### Lattice parameter a, lattice parameter b and formation energy of crystals of space group Immm

Listed below are 9 crystals of space group Immm together with their lattice parameter a, lattice parameter b and formation energy. These values were obtained from calculations with rev-vdW-DF2 performed in CP2K.

```
crystal	a (Å)	b (Å)	formation energy (eV/atom)
VPt2	2.733	3.81	-0.569
TaPd2	2.879	3.86	-0.478
YAl2N3	3.043	4.62	-1.375
ZrTi2N3	3.086	4.39	-1.937
ZrHf4N5	3.201	4.53	-2.058
Hf2TaC3	3.225	4.56	-1.055
YSc2N3	3.271	4.66	-2.072
Zn3Se2S	3.716	5.29	-0.502
Cd3Se2S	3.983	5.66	-0.558
```

The formation energy was highest for TaPd2, at -0.478 eV/atom, and lowest for YSc2N3, at -2.072 eV/atom. For these crystals, the lattice parameter a was not a useful guide to the formation energy, as the two showed no clear relation.

Although the lattice parameter a of ZrHf4N5, 3.201 Å, was close to that of Hf2TaC3, 3.225 Å, their formation energy differed markedly, at -2.058 eV/atom and -1.055 eV/atom. The 4 crystals that contain nitrogen had a mean formation energy of -1.861 eV/atom, against -0.632 eV/atom for the others.